Calculations with PBEsol in the unnamed plane-wave code give the band gap and surface energy for the 16 films that contain selenium in the table below.

```
crystal             crystal structure    film  band gap (eV)  surface energy (J/m²)
Zn4SeS3(11-20)                   P3m1   3.8 Å           3.05                   0.37
Mg2Zn2SeS3(11-20)                P3m1   3.9 Å           3.04                   0.44
Bi2SeO6(110)                     Ccce   5.3 Å           2.91                   0.25
ZnHgTeSe(11-20)                  P3m1   4.3 Å           2.09                   0.12
Lu2Se3(010)                      Immm   5.5 Å           1.78                   0.41
Sc2Ge2Te4Se(010)                   Cm   5.8 Å           1.21                   0.21
Cd2TeSe(11-20)                   P3m1  13.3 Å           1.11                   0.23
TlAgSe(010)                      Pnma   9.2 Å           1.11                   0.33
Bi2Se3(001)                      Pnma  11.4 Å           1.09                   0.28
CuBSe2(110)                     I-42d   7.4 Å           1.04                   0.35
Zn2Hg3Te4Se(11-20)                R3m   8.8 Å           1.00                   0.15
TaInSe2S2(001)                 P2_1/c   6.3 Å           0.83                   0.31
ZnHg3Te2Se2(010)                   Cm   8.7 Å           0.76                   0.18
Cs2Pt3Se2S2(110)                 Fmm2  11.2 Å           0.00                   0.82
PdAsSe(110)                     P2_13   4.3 Å           0.00                   0.78
TaNbSe8(110)                     P422  12.5 Å           0.00                   0.17
```

We find no clear connection between the surface energy and the band gap of these crystals. The mean band gap is 1.99 eV for the 5 crystals that contain zinc and 1.01 eV for all the others.